Calculated formation energy and Fermi velocity of crystals of three elements

This table holds calculated formation energy and Fermi velocity for 10 crystals of three elements. The calculations used PBE as implemented in VASP 6.6.1.

```
crystal  structure  formation energy (eV/atom)  mean Fermi velocity (×10⁵ m/s)
Fe2PtRu     P4/mmm                      0.0729                           2.081
CuAu2Sn      P-6m2                      0.0142                           9.211
FeNiIr2      P-6m2                     -0.0212                           2.913
HgZnTe2     P4/mmm                     -0.0681                           7.477
AgAuPd2       C2/m                     -0.0739                           5.285
TaNbC2         R3m                     -0.0885                           5.242
AlCu2Ir       Cmmm                     -0.1624                           4.169
ZnCdTe2     P4/mmm                     -0.1924                           4.918
TaVB2         R-3m                     -0.5077                           4.540
Ti2AlRh     P4/mmm                     -0.5220                           2.824
```

The Fermi velocity and the formation energy show no consistent connection here. CuAu2Sn has the highest Fermi velocity in the table (9.211 ×10⁵ m/s), and Fe2PtRu has the lowest Fermi velocity (2.081 ×10⁵ m/s).